## Comparing longitudinal speed of sound, shear modulus and transverse speed of sound across crystals that contain indium

This table lists the longitudinal speed of sound, shear modulus and transverse speed of sound of 10 crystals that contain indium. The values were calculated with PET-MAD-S 1.6 in UPET. The mean atomic mass depends only on the chemical formula. It is therefore not a calculated property.

| crystal | longitudinal speed of sound (km/s) | mean atomic mass (u) | shear modulus (GPa) | transverse speed of sound (km/s) |
|---|---|---|---|---|
| GaIn4Sb5 (Cm) | 3.63 | 113.78 | 22.5 | 2.0 |
| La3InC (Pm-3m) | 4.34 | 108.71 | 37.8 | 2.4 |
| In4Sb3P (Pmm2) | 3.74 | 106.94 | 22.2 | 2.0 |
| Al2In4Sb5P (P3m1) | 3.94 | 96.08 | 23.1 | 2.1 |
| InAs (NiAs type) | 3.56 | 94.87 | 14.1 | 1.4 |
| Ga4In4As3P5 (P1) | 4.86 | 69.86 | 36.5 | 2.7 |
| ScInBiN3 (I4mm) | 5.12 | 68.46 | 69.6 | 2.9 |
| ZrIn2F6 (C2/m) | 2.33 | 48.32 | 6.9 | 1.3 |
| AlInB2P4 (R3m) | 6.95 | 35.91 | 54.1 | 3.9 |
| InB5N6 (Cm) | 10.32 | 21.08 | 169.7 | 6.2 |

The highest shear modulus in the table belongs to InB5N6 (169.7 GPa). The lowest shear modulus belongs to ZrIn2F6 (6.9 GPa). When the shear modulus is higher, the transverse speed of sound is usually higher too. Comparing La3InC and Ga4In4As3P5 shows an exception. The shear modulus is higher for La3InC (37.8 GPa) than for Ga4In4As3P5 (36.5 GPa). The transverse speed of sound, however, is lower for La3InC (2.4 km/s) than for Ga4In4As3P5 (2.7 km/s).